### Formation energy and mean nearest-neighbour distance of crystals of space group C2/m

The table lists the formation energy and mean nearest-neighbour distance of 16 crystals of space group C2/m, calculated with PET-MAD-S 1.6 in UPET.

| crystal | formation energy (eV/atom) | mean nearest-neighbour distance (Å) |
|---|---|---|
| ZrHf3N4 | -1.9334 | 2.26 |
| Zr4Nb3N7 | -1.6140 | 2.22 |
| Sn3Te2Se | -0.3185 | 3.08 |
| Cu3Pt | -0.1168 | 2.56 |
| TiVSi4 | -0.4308 | 2.45 |
| Be3CdF8 | -2.9843 | 1.70 |
| NbWSi2Ge2 | -0.2150 | 2.66 |
| AlCuIr | -0.4363 | 2.52 |
| Na6LiAgS4 | -1.1685 | 2.56 |
| Hf2CN | -1.5929 | 2.28 |
| Ti2SiGe | -0.5098 | 2.60 |
| Na6ZnGa2 | -0.0476 | 2.88 |
| Zr8Si7Ge | -0.5891 | 2.70 |
| NbVGa6 | -0.2755 | 2.64 |
| CuAu3Sn4 | -0.0909 | 2.73 |
| BaSrGa8 | -0.5057 | 2.75 |

- The mean nearest-neighbour distance mostly rises with the formation energy: a higher formation energy tends to mean a larger mean nearest-neighbour distance.
- Cu3Pt and BaSrGa8 run against this: Cu3Pt has the higher formation energy (-0.1168 eV/atom against -0.5057 eV/atom), yet its mean nearest-neighbour distance is smaller (2.56 Å against 2.75 Å).
- TiVSi4 and Zr8Si7Ge also run against the tendency, since the formation energy is higher for TiVSi4 (-0.4308 eV/atom against -0.5891 eV/atom) but the mean nearest-neighbour distance of TiVSi4 (2.45 Å) is smaller than that of Zr8Si7Ge (2.70 Å).
- The largest mean nearest-neighbour distance in the table belongs to Sn3Te2Se, 3.08 Å, the smallest to Be3CdF8, 1.70 Å.